**Computed maximum shift of a host atom, maximum atomic spin moment, density of states near the Fermi level and outward shift of the neighbours for point defects in crystals that contain palladium**

Using VASP, the maximum shift of a host atom, maximum atomic spin moment, density of states near the Fermi level and outward shift of the neighbours were calculated at the PBE level for 11 point defects in crystals that contain palladium, and the values are summarised in the following table.

| crystal | crystal structure | defect | max. shift of a host atom (Å) | max. spin moment of an atom (μB) | DOS within 0.4 eV of the Fermi level (states/eV per atom) | mean outward shift of neighbours (Å) |
|---|---|---|---|---|---|---|
| CrPdO2 | R-3m | Pd vacancy, cell of 27 atoms | 0.1 | 2.7 | 0.47 | 0.09 |
| MnPd | CsCl type | Pd vacancy, cell of 31 atoms | 0.1 | 3.9 | 0.60 | -0.11 |
| FeCoPd | I4mm | Fe-on-Pd antisite, cell of 27 atoms | 0.1 | 2.9 | 0.94 | -0.04 |
| MnFePd6 | Fm-3m | Pd-on-Mn antisite, cell of 32 atoms | 0.0 | 3.9 | 0.97 | 0.02 |
| FePd | R-3m | Pd vacancy, cell of 31 atoms | 0.1 | 2.9 | 1.02 | -0.05 |
| Fe3Pd | Cu3Au type | Pd vacancy, cell of 31 atoms | 0.1 | 2.8 | 1.14 | -0.07 |
| CoPd | R-3m | Pd-on-Co antisite, cell of 32 atoms | 0.1 | 1.9 | 1.24 | 0.05 |
| CoPd3 | Cu3Au type | Co-on-Pd antisite, cell of 32 atoms | 0.1 | 2.1 | 1.41 | -0.05 |
| Ni3Pd2 | I4/mmm | Pd-on-Ni antisite (next to 4 Ni and 8 Pd), cell of 25 atoms | 0.1 | 0.8 | 1.49 | 0.04 |
| NiPd | R-3m | Ni-on-Pd antisite, cell of 32 atoms | 0.1 | 0.8 | 1.50 | -0.04 |
| Ni2Pd | CdI2 type | Ni-on-Pd antisite, cell of 27 atoms | 0.0 | 0.8 | 1.51 | -0.03 |

A higher density of states near the Fermi level is, on the whole, accompanied by a smaller maximum atomic spin moment. The Pd-on-Mn antisite in MnFePd6 and the Pd vacancy in CrPdO2 depart from this pattern: with 0.97 states/eV per atom against 0.47 states/eV per atom, the Pd-on-Mn antisite in MnFePd6 has the higher density of states near the Fermi level, yet its maximum atomic spin moment of 3.9 μB is larger than the 2.7 μB found for the Pd vacancy in CrPdO2. Averaged over the 3 crystals that contain nickel, the maximum atomic spin moment is 0.8 μB. For the other crystals the mean is 2.9 μB.